# Summary of mean nearest-neighbour distance, density and formation energy in crystals of space group P-3m1 that contain carbon

Using VASP 6.6.1 with PBEsol, we computed mean nearest-neighbour distance, density and formation energy for 13 crystals of space group P-3m1 that contain carbon. The values follow. The mean atomic mass is not a calculated result but follows from the formula.

```
crystal     mean nearest-neighbour distance (Å)  mean atomic mass (u)  density (g/cm³)  formation energy (eV/atom)
NaAgB2C2                                 1.9594                    29            5.095                       0.191
GePbC                                    2.0826                    97            8.031                       0.878
Ti2TaC2N                                 2.1497                    52            8.630                      -1.210
V4AsPC2                                  2.1515                    42            6.201                      -0.714
TiCrAlC                                  2.1926                    35            4.753                      -0.469
HfTa2CN2                                 2.2055                    97           14.683                      -1.268
Hf2VC3                                   2.2069                    74           11.147                      -0.789
Ta2NbC3                                  2.2167                    82           12.372                      -0.664
TiTa2SiC2                                2.2483                    77           10.248                      -0.633
Ti8Al4CN3                                2.2569                    34            4.327                      -1.166
Nb3P2C                                   2.3629                    59            6.860                      -0.686
Ta3Nb3P4C2                               2.3816                    81            9.445                      -0.532
Hf3TiAl2C2                               2.3856                    83            8.778                      -0.733
```

Of all entries, HfTa2CN2 has the highest density, at 14.683 g/cm³, and Ti8Al4CN3 the lowest, at 4.327 g/cm³. Broadly, a crystal with a higher mean atomic mass also has a higher density.

An exception: GePbC has the higher mean atomic mass (97 u against 74 u for Hf2VC3) but a lower density (8.031 g/cm³ against 11.147 g/cm³). Although the atoms of GePbC are heavier, GePbC is the less dense of the two. Its volume per atom, 20.115 Å³, exceeds that of Hf2VC3, 11.023 Å³, and this accounts for the difference. Crystals that contain tantalum (5 in all) average 11.076 g/cm³ in density, against 6.899 g/cm³ for the remaining ones.